Net spin moment per atom, ionisation energy and electron affinity of single layers

The following table contains calculated values: the net spin moment per atom, ionisation energy and electron affinity of 8 single layers, obtained with r2SCAN+rVV10 in the unnamed code.

```
crystal	net moment per atom (μB)	ionisation energy (eV)	electron affinity (eV)
CrH2O2	0.80	2.878	1.782
CrBr2	1.33	5.286	4.301
MnPS3	1.00	5.718	4.860
CoCl2	1.00	6.870	5.343
CrSBr	1.00	6.552	5.428
MnSb2F12	0.33	8.389	5.611
Li3Ga2FeS6	0.42	6.828	5.854
HfTiVS6	0.11	6.154	6.124
```

The net spin moment per atom ranges from 0.11 μB for HfTiVS6 to 1.33 μB for CrBr2. On the whole, the crystals with the larger net spin moment per atom are those with the smaller electron affinity. Not every pair follows this pattern. For MnPS3 the net spin moment per atom is 1.00 μB and for CrH2O2 it is 0.80 μB, so MnPS3 has the larger net spin moment per atom, yet the electron affinity of MnPS3, 4.860 eV, is larger than the 1.782 eV of CrH2O2. Separating the 3 crystals that contain chromium from the others gives mean net spin moments per atom of 1.04 μB and 0.57 μB, respectively.